**Calculated bulk modulus, Debye temperature and Poisson's ratio for crystals that contain nitrogen**

Calculated values of bulk modulus, Debye temperature and Poisson's ratio for 14 crystals that contain nitrogen follow. Method: PBE, program: Quantum ESPRESSO 7.5.

| crystal | structure | bulk modulus (GPa) | elastic Debye temperature (K) | Poisson's ratio |
|---|---|---|---|---|
| NaLi2C3N3O3 | Cm | 19 | 269 | 0.35 |
| La2PN | P4/mmm | 86 | 354 | 0.24 |
| Ti2N2O | Cmc2_1 | 101 | 428 | 0.37 |
| Y4P3N | Pm-3m | 94 | 456 | 0.21 |
| MgSnN2 | I-42d | 122 | 474 | 0.29 |
| Ga2PN | P-4m2 | 110 | 481 | 0.26 |
| Hf3CrN4 | Pm-3m | 252 | 539 | 0.24 |
| Y4PN3 | Pm-3m | 126 | 547 | 0.20 |
| AlIn2N3 | P-3m1 | 184 | 561 | 0.26 |
| Al2PN | R3m | 111 | 591 | 0.29 |
| TiGa3N4 | Pm-3m | 206 | 617 | 0.28 |
| Sc2AlInN4 | Cmmm | 193 | 732 | 0.22 |
| Si2N2O | Cmc2_1 | 131 | 838 | 0.21 |
| Al5GaN6 | P31m | 191 | 845 | 0.24 |

Of all entries, Hf3CrN4 reaches the highest bulk modulus (252 GPa), while NaLi2C3N3O3 has the lowest (19 GPa). A higher bulk modulus tends to go with a higher Debye temperature in this set. Hf3CrN4 and Si2N2O go against this: Hf3CrN4 has the higher bulk modulus (252 GPa against 131 GPa), yet its Debye temperature is lower, 539 K against 838 K. 3 entries contain oxygen. Their bulk modulus averages 84 GPa, compared with 152 GPa for the others.